**Calculated band gap, energy above the bulk, mean nearest-neighbour distance and layer spacing for sheets that contain platinum**

This table collects calculated band gap, energy above the bulk, mean nearest-neighbour distance and layer spacing for 10 sheets that contain platinum, obtained with PBE+D3(BJ) in VASP.

\begin{tabular}{lrrrrr}
\hline
crystal & form & band gap (eV) & energy above the bulk (J/m²) & mean nearest-neighbour distance (Å) & layer spacing (Å) \\
\hline
Pt2Te2SeS & 2 layers & 0.0 & 0.9 & 2.58 & 9.8169 \\
HfPtTeSe3 & 2 layers & 0.0 & 0.5 & 2.59 & 6.1618 \\
PtTeS & 3 layers & 0.0 & 1.0 & 2.55 & 5.4492 \\
PtPI & 2 layers & 0.0 & 0.8 & 2.55 & 5.4011 \\
PtSnSe2S2 & 3 layers & 0.6 & 0.5 & 2.48 & 5.3967 \\
PtSnSe3S & 4 layers & 0.3 & 0.5 & 2.51 & 5.3831 \\
Pt3SnS8 & 2 layers & 0.9 & 0.5 & 2.41 & 5.0656 \\
Pt5Se8S2 & 2 layers & 0.3 & 0.7 & 2.47 & 4.9789 \\
Pt4SeS7 & 3 layers & 0.5 & 0.6 & 2.40 & 4.7781 \\
PtO2 & 3 layers & 1.4 & 0.5 & 2.05 & 4.2627 \\
\hline
\end{tabular}

As a tendency, the mean nearest-neighbour distance decreases as the band gap increases, so crystals with a larger band gap mostly show a smaller mean nearest-neighbour distance. An exception is PtSnSe2S2, whose band gap of 0.6 eV is larger than that of Pt5Se8S2 (0.3 eV), while its mean nearest-neighbour distance, 2.48 Å, is larger than that of Pt5Se8S2, 2.47 Å.